**Table of crystals that contain iodine with band gaps**

For 16 crystals that contain iodine I calculated the band gaps with LDA, using GPAW 26.7.0, and collected the results in the table below. The crystal structures were relaxed beforehand with PBEsol, not with the method used for these values. Only the mean atomic mass is not a result of the calculations, since it is just the formula weight divided by the number of atoms.

```json
[
  {"crystal": "Cs2Mg2I3Br3", "structure": "Pm", "mean atomic mass (u)": 93, "band gap (eV)": 3.316},
  {"crystal": "Cu2ICl", "structure": "P3m1", "mean atomic mass (u)": 72, "band gap (eV)": 0.194},
  {"crystal": "Zn4CI4", "structure": "I4/mmm", "mean atomic mass (u)": 87, "band gap (eV)": 0.000},
  {"crystal": "K2PtI2Br2", "structure": "Cmmm", "mean atomic mass (u)": 98, "band gap (eV)": 0.948},
  {"crystal": "Cs2Mg2I3Cl3", "structure": "Pm", "mean atomic mass (u)": 80, "band gap (eV)": 3.523},
  {"crystal": "ScV2IN2", "structure": "P-6m2", "mean atomic mass (u)": 50, "band gap (eV)": 0.000},
  {"crystal": "Cu4I3Br", "structure": "P-43m", "mean atomic mass (u)": 89, "band gap (eV)": 0.603},
  {"crystal": "AgAuI2", "structure": "R3m", "mean atomic mass (u)": 140, "band gap (eV)": 0.000},
  {"crystal": "KS3I", "structure": "R3m", "mean atomic mass (u)": 52, "band gap (eV)": 0.000},
  {"crystal": "Na6ICl5", "structure": "Cmmm", "mean atomic mass (u)": 37, "band gap (eV)": 4.244},
  {"crystal": "Cu2IBr", "structure": "P-4m2", "mean atomic mass (u)": 83, "band gap (eV)": 0.408},
  {"crystal": "Na2PIO8", "structure": "P3", "mean atomic mass (u)": 28, "band gap (eV)": 0.000},
  {"crystal": "Mg2AsI", "structure": "P3m1", "mean atomic mass (u)": 63, "band gap (eV)": 0.558},
  {"crystal": "Ca4CI4", "structure": "I4/mmm", "mean atomic mass (u)": 76, "band gap (eV)": 0.000},
  {"crystal": "Cs2NaInI6", "structure": "P4/mmm", "mean atomic mass (u)": 117, "band gap (eV)": 0.000},
  {"crystal": "K2PtIBr3", "structure": "Amm2", "mean atomic mass (u)": 91, "band gap (eV)": 1.086}
]
```

There is no clear trend linking mean atomic mass and band gap among the entries here. The 3 crystals that contain chlorine have a mean band gap of 2.654 eV, and the rest have a mean of 0.532 eV.

Expect the LDA band gaps to be somewhat smaller than measured ones.